Here are 10 crystals that contain cobalt, each with its density, maximum atomic spin moment and volume per atom as calculated using PBE in VASP 6.6.1.

| crystal | structure | density (g/cm³) | max. spin moment of an atom (μB) | volume per atom (Å³) |
|---|---|---|---|---|
| LiCoPO4 | Pnma | 3.76 | 2.62 | 10.14 |
| Na2CoSnO4 | C2/m | 5.06 | 2.57 | 11.80 |
| Fe3Co2O5 | R-3m | 6.16 | 3.68 | 9.86 |
| CoNiSi2 | Pmm2 | 6.30 | 0.35 | 11.45 |
| Co2Ge | Pnma | 9.08 | 0.78 | 11.61 |
| Co3Ir | Cmmm | 12.77 | 1.85 | 11.99 |
| CoNiPt | I4mm | 13.67 | 1.86 | 12.66 |
| FeCo3Pt3Mo | Pmm2 | 14.14 | 3.11 | 13.42 |
| FeCo3Pt4 | P-4m2 | 15.47 | 2.87 | 13.59 |
| CoIr | NiAs type | 16.13 | 1.53 | 12.93 |

FeCo3Pt4 has the largest volume per atom in the table, 13.59 Å³, and Fe3Co2O5 the smallest volume per atom, 9.86 Å³. As a loose trend, the density is higher in those crystals whose volume per atom is larger. One pair that breaks the pattern is Na2CoSnO4 and CoNiSi2. Although Na2CoSnO4 has a larger volume per atom (11.80 Å³, compared with 11.45 Å³ for CoNiSi2), its density is lower (5.06 g/cm³, compared with 6.30 g/cm³). Density follows directly from two numbers: the mean atomic mass and the volume per atom. Dividing the first, in u, by the second, in Å³, and multiplying by 1.6605 gives the density in g/cm³. If the table is split in two, the 3 crystals that contain oxygen average 10.60 Å³ in volume per atom, while the remaining ones average 12.52 Å³.